## Crystals that contain tellurium: density, mean nearest-neighbour distance and formation energy

For 10 crystals that contain tellurium, the density, mean nearest-neighbour distance and formation energy given below were calculated with SevenNet-l3i5+D3(BJ) using SevenNet 0.13.0.

```
crystal          structure  density (g/cm³)  mean nearest-neighbour distance (Å)  formation energy (eV/atom)
Mg8TeSeS6               Cm            2.584                                2.462                     -1.3635
In4Te2SeS             P3m1            5.364                                2.729                     -0.3866
Mg3Zn3Hg4Te6S4          Pm            5.741                                2.593                     -0.4609
MgCd2HgTe4              Cm            5.776                                2.801                     -0.4002
ZnIn2Te4               I-4            5.810                                2.709                     -0.3339
Cd3HgTe4             P-43m            6.241                                2.827                     -0.2977
GaAuTeSe        I2_12_12_1            7.143                                2.560                     -0.1981
BiSbTe3                R3m            7.300                                3.063                     -0.1948
GeSnBi4Te8              Cm            7.514                                3.032                     -0.2304
W2TeSe2S              P3m1            9.340                                2.534                     -0.5149
```

A larger mean nearest-neighbour distance tends to go with a higher formation energy. The tendency does not hold for MgCd2HgTe4 and GaAuTeSe: the mean nearest-neighbour distance of MgCd2HgTe4 is larger (2.801 Å against 2.560 Å), while its formation energy is lower (-0.4002 eV/atom against -0.1981 eV/atom). Mg8TeSeS6 has the smallest mean nearest-neighbour distance (2.462 Å), and BiSbTe3 the largest (3.063 Å).